# Crystals that contain cobalt: calculated mean nearest-neighbour distance, density and maximum atomic spin moment

Here we look at 9 crystals that contain cobalt. Their mean nearest-neighbour distance, density and maximum atomic spin moment, as listed below, are results of calculations with PBE, performed in VASP. The mean atomic mass is included for comparison. It is fixed by the formula and is not a computed result.

```
crystal      structure  mean atomic mass (u)  mean nearest-neighbour distance (Å)  density (g/cm³)  max. spin moment of an atom (μB)
Co4NiCu5Pt2       Pmm2                 83.53                                 2.52            11.26                              1.78
CoTc              C2/m                 77.97                                 2.53            10.52                              0.29
In2Co2AgAu       P-6m2                108.72                                 2.62            10.45                              1.47
Co2CuRu             Cm                 70.62                                 2.52             9.77                              1.61
CoCu2        CdI2 type                 62.01                                 2.52             8.88                              1.57
HfTiCoSi2        I-4m2                 68.29                                 2.47             7.44                              0.77
LiFe3Co3Si4        R3m                 42.15                                 2.35             6.03                              1.72
CdCoO2             R3m                 50.84                                 2.02             5.93                              2.55
CoCu2SnSe4          C2                 77.58                                 2.43             5.56                              2.04
```

There is a general tendency for the maximum atomic spin moment to be smaller where the mean nearest-neighbour distance is larger. Not every crystal fits this picture. For Co4NiCu5Pt2 the mean nearest-neighbour distance is 2.52 Å, which is larger than the 2.47 Å of HfTiCoSi2, but for HfTiCoSi2 the maximum atomic spin moment is 0.77 μB, and that of Co4NiCu5Pt2, 1.78 μB, is larger. For CoTc the mean nearest-neighbour distance is 2.53 Å and for Co2CuRu it is 2.52 Å, almost the same value. The maximum atomic spin moment, on the other hand, is 0.29 μB for CoTc and 1.61 μB for Co2CuRu.